For 16 films with (010) faces that contain phosphorus, the table gives the band gap, electron affinity and ionisation energy as calculated in GPAW at the HSE06@PBE level. The crystal structures were relaxed with PBE before these calculations.

| crystal | crystal structure | film | band gap (eV) | electron affinity (eV) | ionisation energy (eV) |
|---|---|---|---|---|---|
| Ga3AsP2(010) | Imm2 | 11.8 Å | 1.66 | 3.9 | 5.53 |
| Al2SbP(010) | Cm | 10.4 Å | 1.34 | 4.2 | 5.57 |
| Al2GaIn2P5(010) | Cm | 8.0 Å | 2.14 | 3.8 | 5.93 |
| Al2GaAsP2(010) | Imm2 | 17.8 Å | 1.72 | 4.0 | 5.74 |
| Ga3As2P(010) | Imm2 | 12.0 Å | 1.65 | 3.7 | 5.37 |
| Al2InP3(010) | Imm2 | 12.0 Å | 1.78 | 4.2 | 5.97 |
| AlGaInP3(010) | Imm2 | 4.0 Å | 2.46 | 3.5 | 5.98 |
| AlGa2InP4(010) | Cm | 5.9 Å | 1.83 | 4.2 | 6.07 |
| AlIn3P4(010) | Cm | 4.1 Å | 2.60 | 3.4 | 5.99 |
| Al2GaP3(010) | Cc | 17.5 Å | 1.85 | 4.2 | 6.05 |
| Al2GaAs2P(010) | – | 12 Å, P at the surface | 1.70 | 4.0 | 5.66 |
| Al3AsP2(010) | Imm2 | 11.8 Å | 1.77 | 4.2 | 5.93 |
| AlGa2AsPN(010) | – | 7 Å, As at the surface | 2.50 | 3.4 | 5.92 |
| Al3GaAs3P(010) | Cm | 10.0 Å | 1.51 | 4.2 | 5.72 |
| GaInAsP(010) | Pmc2_1 | 21.5 Å | 1.16 | 4.0 | 5.18 |
| Al3As2P(010) | Imm2 | 18.0 Å | 1.67 | 4.2 | 5.84 |

Crystals with a larger band gap mostly have a higher ionisation energy as well. The tendency does not hold for AlGa2AsPN(010) and AlGa2InP4(010). Although AlGa2AsPN(010) has a larger band gap (2.50 eV against 1.83 eV), its ionisation energy of 5.92 eV is lower than the 6.07 eV of AlGa2InP4(010). The band gap ranges from 1.16 eV for GaInAsP(010) to 2.60 eV for AlIn3P4(010).